## Computed distance to the site's neighbours, density of states near the Fermi level and maximum atomic spin moment of point defects in crystals that contain tungsten

The distance to the site's neighbours, density of states near the Fermi level and maximum atomic spin moment in the following table were computed in VASP with PBEsol, for 7 point defects in crystals that contain tungsten.

| crystal | crystal structure | defect | mean distance to neighbours (Å) | DOS within 0.4 eV of the Fermi level (states/eV per atom) | max. spin moment of an atom (μB) |
|---|---|---|---|---|---|
| Ba2FeWO6 | Fm-3m | Ga-doped, cell of 40 atoms | 2.03 | 0.20 | 3.56 |
| IrWO4 | Cmmm | Cr-doped, cell of 24 atoms | 1.98 | 0.36 | 2.33 |
| WSiC2 | R3m | 14.3% Fe | 1.97 | 0.43 | 1.87 |
| FeW3 | Fm-3m | Cu-doped, cell of 32 atoms | 2.64 | 0.74 | 1.85 |
| W2B | I4/mcm | Mn-doped, cell of 24 atoms | 2.71 | 0.55 | 1.50 |
| TaCo4W | P-6m2 | 4.17% Fe | 2.32 | 1.43 | 1.23 |
| TiWCN | P3m1 | 25% Zr | 2.26 | 0.47 | 0.00 |

Of all the crystals here, Mn-doped W2B has the largest distance to the site's neighbours (2.71 Å), while WSiC2 with 14.3% Fe has the smallest (1.97 Å). On the whole, the density of states near the Fermi level tends to be higher where the distance to the site's neighbours is larger. This does not hold for Ga-doped Ba2FeWO6 and WSiC2 with 14.3% Fe. Although Ga-doped Ba2FeWO6 has a larger distance to the site's neighbours, 2.03 Å against 1.97 Å, its density of states near the Fermi level of 0.20 states/eV per atom is lower than the 0.43 states/eV per atom of WSiC2 with 14.3% Fe. Of Mn-doped W2B and TaCo4W with 4.17% Fe, Mn-doped W2B has the larger distance to the site's neighbours, 2.71 Å to 2.32 Å, and still its density of states near the Fermi level (0.55 states/eV per atom) is lower than that of TaCo4W with 4.17% Fe (1.43 states/eV per atom). So this pair breaks the tendency too.